Calculated band gap, surface energy and mean nearest-neighbour distance of films with (001) faces that contain tellurium

For 10 films with (001) faces that contain tellurium, the band gap, surface energy and mean nearest-neighbour distance were calculated with PBEsol in Quantum ESPRESSO. The values are collected in the following table.

```
crystal	crystal structure	film	band gap (eV)	surface energy (J/m²)	mean nearest-neighbour distance (Å)
Cs2Te(001)	Pnma	22.8 Å	1.764	0.18	3.692
RbAuTe(001)	Pmma	7.2 Å	1.172	0.10	2.952
PbTe(001)	rock salt	16.1 Å	0.742	0.25	3.109
RuTe2(001)	Pa-3	9.6 Å	0.420	1.06	2.574
SnTe(001)	rock salt	15.7 Å	0.219	0.26	3.024
LaSbTe(001)	P4/nmm	9.4 Å	0.000	0.38	3.183
NiPt2Te3(001)	C2/m	7.6 Å	0.000	0.65	2.487
LaTe(001)	rock salt	9.6 Å	0.000	0.46	3.109
Rh3Te4(001)	C2/m	5.9 Å	0.000	1.23	2.596
ReTe2(001)	Pa-3	13.1 Å	0.000	0.68	2.638
```

For most pairs of crystals, the one with the larger band gap has the lower surface energy. RuTe2(001) and LaSbTe(001) run against this tendency. RuTe2(001) has the larger band gap of the two (0.420 eV and 0.000 eV), while its surface energy is higher (1.06 J/m² and 0.38 J/m²).